**Minimum optical phonon frequency, volume per atom and band gap in a set of crystals with the half-Heusler structure**

Here we have 9 crystals with the half-Heusler structure, and for each of them the minimum optical phonon frequency, volume per atom and band gap as calculated with PBE. The calculations were run in the unnamed code.

\begin{tabular}{lrrr}
\hline
crystal & min. optical phonon at Γ (cm⁻¹) & volume per atom (Å³) & band gap (eV) \\
\hline
LuPtBi & 111.9 & 24.8 & 0.00 \\
ZrPdSn & 167.5 & 21.8 & 0.47 \\
TiPtSn & 175.3 & 20.2 & 0.78 \\
ZrPtSi & 204.1 & 19.2 & 1.34 \\
NbFeSb & 200.9 & 17.6 & 0.53 \\
TaFeSb & 175.7 & 17.6 & 0.86 \\
VFeSb & 211.4 & 16.2 & 0.34 \\
NiPbC & -182.2 & 16.0 & 0.00 \\
NiSnC & -176.9 & 14.5 & 0.00 \\
\hline
\end{tabular}

Of all the crystals listed, VFeSb has the highest minimum optical phonon frequency (211.4 cm⁻¹) and NiPbC the lowest (-182.2 cm⁻¹). The band gap and the minimum optical phonon frequency tend to move together. A larger band gap usually comes with a higher minimum optical phonon frequency, but not in every case. One exception is TiPtSn compared with VFeSb. Although the band gap of TiPtSn is larger, at 0.78 eV against 0.34 eV, its minimum optical phonon frequency of 175.3 cm⁻¹ is lower than the 211.4 cm⁻¹ of VFeSb. Averaged over the 3 crystals that contain iron, the minimum optical phonon frequency comes to 196.0 cm⁻¹. For the remaining crystals the mean is 50.0 cm⁻¹. If we look down the frequency column and find a negative number, we should take it as an imaginary frequency. That is the sign that the structure would not remain stable in this arrangement.